For 6 crystals of space group R-3c I calculated the band gaps with PBEsol, using FLEUR. The results are in the table. Structure relaxation was done earlier, with LDA. The mean atomic mass column comes straight from the formula, not from the calculations.

| crystal | band gap (eV) | mean atomic mass (u) |
|---|---|---|
| LaAlO3 | 3.9 | 43 |
| Cu5Mo | 0.0 | 69 |
| YAlO3 | 5.1 | 33 |
| Ga2O3 | 3.0 | 37 |
| Ba3NaBiO6 | 2.2 | 67 |
| Al2O3 | 6.3 | 20 |

- I get the largest band gap for Al2O3, at 6.3 eV, and the smallest band gap for Cu5Mo, at 0.0 eV.
- As a rule in this table, a higher mean atomic mass goes together with a smaller band gap.
- One pair that does not fit is LaAlO3 (mean atomic mass 43 u, band gap 3.9 eV) and Ga2O3 (mean atomic mass 37 u, band gap 3.0 eV). The mean atomic mass of LaAlO3 is higher, and still its band gap is larger.
- The 3 crystals that contain aluminium have a mean band gap of 5.1 eV, the others one of 1.7 eV.

I expect the band gaps here to be on the small side, as PBEsol usually gives smaller gaps than measurements do.